For 8 point defects in crystals that contain germanium, we calculated the maximum atomic spin moment and gap between filled and empty levels with r2SCAN+D3(BJ), using VASP. The results are collected in the table that follows. These calculations start from structures that had already been relaxed, using PBE rather than the method applied here.

```
crystal    crystal structure                                                                defect  max. spin moment of an atom (μB)  gap between filled and empty levels (eV)
BaGeF6                  R-3m  Al-doped, +1.6% biaxial strain in the (0001) plane, cell of 32 atoms                               0.1                                       0.1
MgGeP2                 I-42d                                          Mg vacancy, cell of 31 atoms                               0.2                                       0.0
Mg2GeSnO6                 R3                                            Al-doped, cell of 40 atoms                               0.1                                       0.0
SiGe5N8                   Pm                            Ge vacancy (site 4 of 5), cell of 41 atoms                               0.7                                       0.5
Si3GeO8                   C2                                                               12.5% N                               0.6                                       2.0
Si3Ge3N8                  C2                                             B-doped, cell of 28 atoms                               0.1                                       0.0
SiGe4SnN8                 P1                             N vacancy (site 2 of 8), cell of 27 atoms                               0.2                                       0.1
Si5GeN8                   Pm                                                               12.5% O                               0.3                                       0.9
```

Crystals with a larger gap between filled and empty levels tend to have a larger maximum atomic spin moment as well. The tendency does not hold everywhere. Compared with the Mg vacancy in MgGeP2, Al-doped BaGeF6 has a larger gap between filled and empty levels (0.1 eV against 0.0 eV) but a smaller maximum atomic spin moment (0.1 μB against 0.2 μB). Of the crystals in the table, 5 contain silicon. Their mean maximum atomic spin moment is 0.4 μB, against 0.1 μB for the others.